# Calculated densities of states near the Fermi level of crystals of three elements

To get a feel for how such data can be read, we start from a table of 8 crystals of three elements. Their densities of states near the Fermi level were calculated with LDA in VASP. The geometry of each crystal was taken from a previous relaxation, which used PBE+D3(BJ) as its method. We should keep in mind that the mean atomic mass is fixed by the formula and is therefore not a calculated result.

```
crystal         DOS within 0.2 eV of the Fermi level (states/eV per atom)  mean atomic mass (u)
Sn2TeS3 (P3m1)                                                       0.39                 76.87
TiTeSe (P-3m1)                                                       0.55                 84.81
TiSeS (P6_3mc)                                                       0.29                 52.97
WTeC (Cmc2_1)                                                        0.48                107.82
NbBiC2 (P3m1)                                                        0.43                 81.48
V2Se3S (P3m1)                                                        1.00                 61.81
Nb2Se3S (P3m1)                                                       0.87                 75.80
Ta2Se3S (P3m1)                                                       0.78                105.15
```

Of all the crystals listed, V2Se3S has the highest density of states near the Fermi level (1.00 states/eV per atom) and TiSeS the lowest (0.29 states/eV per atom). It is worth checking whether the mean atomic mass and the density of states near the Fermi level are related, but in this table there is no clear connection between them.